## Ionisation energy and minimum direct gap of films that contain oxygen

This file holds ionisation energy and minimum direct gap for 12 films that contain oxygen. The values come from PBEsol+U calculations run in SIESTA. The crystal structures were relaxed with PBEsol before these calculations.

```
crystal           crystal structure    film  ionisation energy (eV)  minimum direct gap (eV)
ScInCu2O4(010)                 C2/m   6.5 Å                     4.8                     1.12
Cu2O(111)                     Pn-3m   7.3 Å                     5.2                     0.94
Cs2CuAuO2(010)                 C2/m   8.7 Å                     2.5                     1.30
TiSiO4(100)                    Cmmm   6.2 Å                     7.9                     3.60
MgTi2O5(001)                   Cmcm  15.0 Å                     5.8                     3.15
AlCuO2(100)                  Pna2_1  10.4 Å                     5.7                     1.83
AlInCu2O4(11-20)              P-3m1   7.7 Å                     4.8                     0.62
HfTiO4(100)                  Pmn2_1   7.8 Å                     7.3                     4.18
TiSnO4(100)                  Pmn2_1   6.2 Å                     6.6                     1.58
TiGe2O6(001)                     C2   5.8 Å                     7.2                     2.50
ZrTiO4(010)                    P2/c   5.1 Å                     7.9                     3.92
TiO2(001)                      Pnma  18.1 Å                     6.2                     3.09
```

Sorting by minimum direct gap roughly sorts by ionisation energy too. Crystals with a larger minimum direct gap mostly have a higher ionisation energy. Cs2CuAuO2(010) is an exception. Its minimum direct gap is larger than that of Cu2O(111) (1.30 eV against 0.94 eV). Yet its ionisation energy is lower: 2.5 eV against 5.2 eV.